Iron-doped crystals and their calculated change in volume per atom and distance to the site's neighbours

The following table holds 18 iron-doped crystals. For each of them the change in volume per atom and distance to the site's neighbours were calculated with PBE, and the program used was VASP.

```
crystal      crystal structure                      defect  change in volume (%)  mean distance to neighbours (Å)
ZrTi2Pb3O9                P4mm  Fe-doped, cell of 30 atoms                -3.791                            1.698
MnO2                    P4_2nm  Fe-doped, cell of 36 atoms                -0.311                            1.882
IrO2                  P4_2/mnm  Fe-doped, cell of 24 atoms                -2.097                            1.936
MgZn2CdO4                   Cm  Fe-doped, cell of 32 atoms                 0.248                            1.986
MgAlInO4                   R3m  Fe-doped, cell of 28 atoms                 0.596                            2.002
Ba2HfTiO6                Fm-3m  Fe-doped, cell of 40 atoms                -1.690                            2.029
ScBiO3                     R3c  Fe-doped, cell of 30 atoms                -1.293                            2.098
BP                    wurtzite  Fe-doped, cell of 36 atoms                 2.021                            2.120
CoCO3                     R-3c  Fe-doped, cell of 40 atoms                 0.364                            2.122
Co3Ni2Si10                Immm  Fe-doped, cell of 30 atoms                 0.209                            2.315
Ga5SbAs2P2                 R3m  Fe-doped, cell of 30 atoms                -1.334                            2.410
Al2Ga2InAs5               Imm2  Fe-doped, cell of 30 atoms                -0.441                            2.429
Al2CoNi                 P4/mmm  Fe-doped, cell of 32 atoms                -0.313                            2.464
Cu2Pt                    P-3m1  Fe-doped, cell of 27 atoms                -1.023                            2.661
Cu2Sb                   P4/nmm  Fe-doped, cell of 24 atoms                -0.215                            2.712
CrAl5                   P6_322  Fe-doped, cell of 36 atoms                -0.304                            2.744
ZnAl6                     R-3m  Fe-doped, cell of 28 atoms                -2.245                            2.776
NbAl10Mo                  P312  Fe-doped, cell of 36 atoms                -0.732                            2.792
```

The change in volume per atom is largest for Fe-doped BP, at 2.021 %, and smallest for Fe-doped ZrTi2Pb3O9, at -3.791 %. We find no clear connection between the distance to the site's neighbours and the change in volume per atom of these crystals. With distances to the site's neighbours of 2.098 Å and 2.120 Å, Fe-doped ScBiO3 and Fe-doped BP are almost alike in this respect, yet the change in volume per atom is -1.293 % for the one and 2.021 % for the other.